**Table of work function and density of states near the Fermi level for films with (010) faces**

Using VASP and r2SCAN, the work function and density of states near the Fermi level were calculated for 9 films with (010) faces, as listed in the table below. All calculations start from structures that had already been relaxed with PBE.

```json
[
  {"crystal": "Hf2CN(010)", "crystal structure": "Pmmn", "film": "9.2 Å", "work function (eV)": 2.621, "DOS within 0.2 eV of the Fermi level (states/eV per atom)": 0.11},
  {"crystal": "ZrTa2C3(010)", "crystal structure": "Immm", "film": "9.1 Å", "work function (eV)": 3.294, "DOS within 0.2 eV of the Fermi level (states/eV per atom)": 0.19},
  {"crystal": "YCoC2(010)", "crystal structure": "Amm2", "film": "11.3 Å", "work function (eV)": 4.107, "DOS within 0.2 eV of the Fermi level (states/eV per atom)": 0.33},
  {"crystal": "TiNbO4(010)", "crystal structure": "Cmmm", "film": "10.2 Å", "work function (eV)": 4.215, "DOS within 0.2 eV of the Fermi level (states/eV per atom)": 0.59},
  {"crystal": "GaAlSb2(010)", "crystal structure": "Cm", "film": "5.6 Å", "work function (eV)": 4.466, "DOS within 0.2 eV of the Fermi level (states/eV per atom)": 0.31},
  {"crystal": "TaNbAsP(010)", "crystal structure": "Imm2", "film": "5.1 Å", "work function (eV)": 4.531, "DOS within 0.2 eV of the Fermi level (states/eV per atom)": 0.85},
  {"crystal": "Ni3Pd2PtSi3(010)", "crystal structure": "Amm2", "film": "10.6 Å", "work function (eV)": 4.767, "DOS within 0.2 eV of the Fermi level (states/eV per atom)": 0.33},
  {"crystal": "W3Mo2(010)", "crystal structure": "Fmmm", "film": "9.0 Å", "work function (eV)": 4.824, "DOS within 0.2 eV of the Fermi level (states/eV per atom)": 0.79},
  {"crystal": "Nb2Se3(010)", "crystal structure": "P2_1/m", "film": "6.9 Å", "work function (eV)": 4.954, "DOS within 0.2 eV of the Fermi level (states/eV per atom)": 0.39}
]
```

The density of states near the Fermi level ranges from 0.11 states/eV per atom for Hf2CN(010) up to 0.85 states/eV per atom for TaNbAsP(010). The work function mostly rises along with the density of states near the Fermi level. It does not hold for TaNbAsP(010) and Nb2Se3(010). Here the crystal with the higher density of states near the Fermi level, TaNbAsP(010) (0.85 states/eV per atom against 0.39 states/eV per atom), is also the one whose work function is smaller (4.531 eV against 4.954 eV). The same break in the trend shows up for TiNbO4(010) and Ni3Pd2PtSi3(010). Although TiNbO4(010) has the higher density of states near the Fermi level of the two (0.59 states/eV per atom versus 0.33 states/eV per atom), its work function (4.215 eV) is smaller than that of Ni3Pd2PtSi3(010) (4.767 eV).